## Crystals of four elements and their formation energies

So far, 13 crystals of four elements have been calculated with PBEsol in VASP 6.6.1, and their formation energies are listed in the table. Mean atomic masses were taken from the formulas, not from the calculations.

```
crystal       structure  formation energy (eV/atom)  mean atomic mass (u)
InSnBrO3           Pmmm                      -1.098                    60
CdAu2GeS4          Amm2                      -0.127                    88
Zr4Ag4Si5Ge3      I-42m                      -0.452                    72
GaInTeSe       P4_2/mcm                      -0.354                    98
Sc2FeBiO6            R3                      -2.373                    45
AlInSbN              Cm                      -0.211                    69
InB6Sb5P2           R3m                       0.250                    61
Zn3FeNi3Ge         P4mm                      -0.098                    63
Zr8TeSe3N8         Imm2                      -1.713                    60
Zn2Cd2Te3S           Pm                      -0.384                    96
Sc2Al2GaN5         Imm2                      -1.352                    28
TaNbSi3C5          P3m1                      -0.028                    42
Ga3In2As3P2        Imm2                      -0.263                    73
```

Across these crystals, mean atomic mass does not follow formation energy in any obvious way. Ranked by formation energy, InB6Sb5P2 stands at the top with 0.250 eV/atom and Sc2FeBiO6 at the bottom with -2.373 eV/atom.